### Mean nearest-neighbour distance and surface energy of films with (001) faces

The table below has 15 films with (001) faces in it. The columns are mean nearest-neighbour distance and surface energy. None of it is measured. It all comes from PBEsol runs in the unnamed plane-wave code.

| crystal | crystal structure | film | mean nearest-neighbour distance (Å) | surface energy (J/m²) |
|---|---|---|---|---|
| KAgSiO3(001) | C2/c | 10.0 Å | 1.8597 | -0.1 |
| ScVO4(001) | I4_1/a | 13.2 Å | 1.7889 | 0.6 |
| PtBi2(001) | Pa-3 | 13.4 Å | 2.7340 | 0.7 |
| ZrHf2MoPb2(001) | Immm | 7.6 Å | 2.8935 | 0.7 |
| GaBiO3(001) | Pcca | 5.0 Å | 2.0310 | 0.9 |
| Cu2AgSn(001) | Cmcm | 8.8 Å | 2.6766 | 0.9 |
| RhSb2(001) | P2_1/c | 12.0 Å | 2.5674 | 1.0 |
| YNi(001) | Pnma | 5.4 Å | 2.5217 | 1.4 |
| GdScO3(001) | Pnma | 10.9 Å | 2.0922 | 1.4 |
| PaC2(001) | I4/mmm | 6.1 Å | 1.6571 | 1.8 |
| Pd(001) | fcc | 5.8 Å | 2.7155 | 1.9 |
| CoNiSi4(001) | C2/m | 19.3 Å | 2.2859 | 2.0 |
| TiPtSi(001) | Pnma | 14.7 Å | 2.4642 | 2.6 |
| TiSi(001) | Pnma | 9.9 Å | 2.4485 | 2.7 |
| AlW2(001) | Fmmm | 13.1 Å | 2.6494 | 3.9 |

The surface energy runs from -0.1 J/m² for KAgSiO3(001) up to 3.9 J/m² for AlW2(001). What about the surface energy and the mean nearest-neighbour distance? In this table I don't see a clear link between them. Now group them. Crystals that contain oxygen: 4 of them, mean surface energy 0.7 J/m². All the others: mean surface energy 1.8 J/m².